## Table of crystals of space group I-4m2 that contain bromine with density, lattice parameter c, formation energy and mean nearest-neighbour distance

The following table holds calculated density, lattice parameter c, formation energy and mean nearest-neighbour distance for 9 crystals of space group I-4m2 that contain bromine. UPET was used with PET-OMAD-S for all of them.

```
crystal       density (g/cm³)  c (Å)  formation energy (eV/atom)  mean nearest-neighbour distance (Å)
Cd4SbBr2N                6.65  12.70                       −0.01                               2.5576
Zn4SbBr2N                6.08  12.00                       −0.02                               2.3558
AlSnBrN2                 5.42  11.34                       −0.23                               2.0324
CsKAgBiI4Br2             4.86  11.15                       −1.03                               3.0857
CsKAgBiI2Br4             4.75  11.86                       −1.11                               3.0311
CsRbSnI4Br2              4.66  11.11                       −1.15                               3.0316
CsRbSnI2Br4              4.52  10.89                       −1.26                               2.9571
Mg4SbBr2N                3.93  11.95                       −0.73                               2.4470
Ca4SbBr2N                3.68  12.28                       −1.35                               2.6832
```

The highest formation energy in the table belongs to Cd4SbBr2N, at −0.01 eV/atom. The lowest belongs to Ca4SbBr2N, at −1.35 eV/atom. As a rule, a higher density goes with a higher formation energy in this table. The tendency does not hold for CsKAgBiI2Br4 and Mg4SbBr2N. The density of CsKAgBiI2Br4 is 4.75 g/cm³, that of Mg4SbBr2N is 3.93 g/cm³. The formation energy of CsKAgBiI2Br4 is −1.11 eV/atom, that of Mg4SbBr2N is −0.73 eV/atom, so it is lower for CsKAgBiI2Br4. The mean formation energy is −1.14 eV/atom for the 4 crystals that contain iodine. It is −0.47 eV/atom for the others.